For 14 films with (110) faces, minimum direct gap, mean nearest-neighbour distance and ionisation energy were calculated with PBE using the unnamed code and are tabulated below.

| crystal | crystal structure | film | minimum direct gap (eV) | mean nearest-neighbour distance (Å) | ionisation energy (eV) |
|---|---|---|---|---|---|
| Pb2SeS(110) | P4mm | 9.2 Å | 0.92 | 2.843 | 4.6 |
| ZnSe(110) | zinc blende | 14.2 Å | 1.58 | 2.448 | 5.7 |
| SnPb3Te3Se(110) | P4/mmm | 12.9 Å | 0.61 | 3.023 | 4.3 |
| Pb6Te2SeS3(110) | P2/m | 7.6 Å | 0.84 | 2.803 | 4.9 |
| LuVO4(110) | I4_1/amd | 10.0 Å | 2.67 | 1.804 | 7.6 |
| V2Cd2O7(110) | C2/m | 11.1 Å | 2.69 | 1.815 | 7.2 |
| Si2GeC(110) | Pmc2_1 | 6.0 Å | 0.43 | 1.974 | 4.9 |
| Ga2SbAs(110) | – | 9 Å, As at the surface | 0.71 | 2.546 | 4.5 |
| Sc2AlN3(110) | I4/mmm | 6.6 Å | 0.87 | 2.065 | 3.6 |
| Sc3InN4(110) | P4/mmm | 4.6 Å | 0.99 | 2.158 | 3.8 |
| Y2Sc3N5(110) | I4/mmm | 7.1 Å | 0.24 | 2.239 | 3.2 |
| AlAs(110) | zinc blende | 22.3 Å | 1.58 | 2.469 | 5.3 |
| GeO2(110) | rutile | 12.7 Å | 1.32 | 1.865 | 7.9 |
| AlN(110) | zinc blende | 13.9 Å | 2.79 | 1.873 | 5.6 |

At 7.9 eV, the ionisation energy of GeO2(110) is the highest ionisation energy in the table. At 3.2 eV, that of Y2Sc3N5(110) is the lowest ionisation energy. In most cases a crystal with a higher ionisation energy also has a larger minimum direct gap. Si2GeC(110) is an exception: its ionisation energy is higher than that of Sc3InN4(110) (4.9 eV against 3.8 eV), yet its minimum direct gap is smaller (0.43 eV against 0.99 eV). GeO2(110) and AlN(110) also depart from the tendency: the ionisation energy of GeO2(110) is higher (7.9 eV against 5.6 eV), but its minimum direct gap is smaller (1.32 eV against 2.79 eV).